The table below gives the longitudinal speed of sound, shear modulus and transverse speed of sound of 13 crystals that contain zirconium, all calculated with PET-OMat-S in UPET.

```
crystal,structure,longitudinal speed of sound (km/s),shear modulus (GPa),transverse speed of sound (km/s)
ZrW,Cmmm,3.9,23.94,1.397
Zr3Hf3AlSn,R3,4.1,44.73,2.203
Sc2ZrNbAg4,Pmm2,4.2,28.09,1.932
Zr3HfPt4Ge4,P-43m,4.5,56.58,2.308
Zr2PdPtSiGe,Pmm2,5.1,57.79,2.630
ZrNb3Mo2C3,P3m1,6.3,80.35,3.202
ZrTi6PtSi8,Pm,6.4,65.27,3.477
ZrGeN2,P4/mmm,6.6,79.64,3.500
Zr3W2N5,P-6m2,6.9,169.30,4.051
Zr5CrN6,Pmmm,7.5,124.45,4.212
Zr5C2N3,R-3m,7.8,144.59,4.565
Zr3V2CN4,R-3m,7.8,132.51,4.429
ZrTi5N6,C2/m,8.9,146.67,5.059
```

There is a general tendency for the transverse speed of sound to be higher in crystals with a higher longitudinal speed of sound. Compared with Zr3Hf3AlSn, Sc2ZrNbAg4 has the higher longitudinal speed of sound (4.2 km/s against 4.1 km/s) and yet the lower transverse speed of sound (1.932 km/s against 2.203 km/s).

The transverse speed of sound ranges from 1.397 km/s for ZrW to 5.059 km/s for ZrTi5N6. Among the entries, 6 crystals contain nitrogen. Their mean transverse speed of sound is 4.303 km/s, while that of the others is 2.450 km/s.